## Table of density, band gap, mean nearest-neighbour distance and lattice parameter c for crystals of space group Cmmm that contain aluminium

With LDA in ABINIT, the density, band gap, mean nearest-neighbour distance and lattice parameter c were calculated for 6 crystals of space group Cmmm that contain aluminium, and the table collects the results.

| crystal | density (g/cm³) | band gap (eV) | mean nearest-neighbour distance (Å) | c (Å) |
|---|---|---|---|---|
| YAlIn2N4 | 7.2 | 0.6 | 2.18 | 3.2320 |
| NbAl | 6.2 | 0.0 | 2.78 | 4.1903 |
| ScAlIn2N4 | 6.8 | 1.2 | 2.16 | 3.1513 |
| NbAlO4 | 5.1 | 1.4 | 1.92 | 2.9548 |
| AlMo | 7.0 | 0.0 | 2.66 | 4.2005 |
| TaAl | 10.9 | 0.0 | 2.77 | 4.1639 |

The lattice parameter c ranges from 2.9548 Å for NbAlO4 to 4.2005 Å for AlMo. A larger lattice parameter c mostly goes with a smaller band gap.